## Crystals with the rutile structure: calculated band gaps

The band gaps given here for 6 crystals with the rutile structure were obtained by calculation, with TPSS as the method and VASP as the code. A prior relaxation with PBEsol provided the crystal structures on which these calculations are based. The mean atomic mass is taken from the chemical formula and does not depend on the calculations.

| crystal | mean atomic mass (u) | band gap (eV) |
|---|---|---|
| IrO2 | 74.74 | 0.000 |
| WO2 | 71.95 | 0.000 |
| HfO2 | 70.16 | 4.051 |
| RuO2 | 44.36 | 0.000 |
| VF2 | 29.65 | 0.950 |
| SiO2 | 20.03 | 5.627 |

Across the table, crystals with a larger band gap mostly have a lower mean atomic mass, although the link is not strict. The comparison between HfO2 and RuO2 departs from this pattern, since HfO2 has the larger band gap, 4.051 eV against 0.000 eV, while its mean atomic mass is higher, 70.16 u against 44.36 u.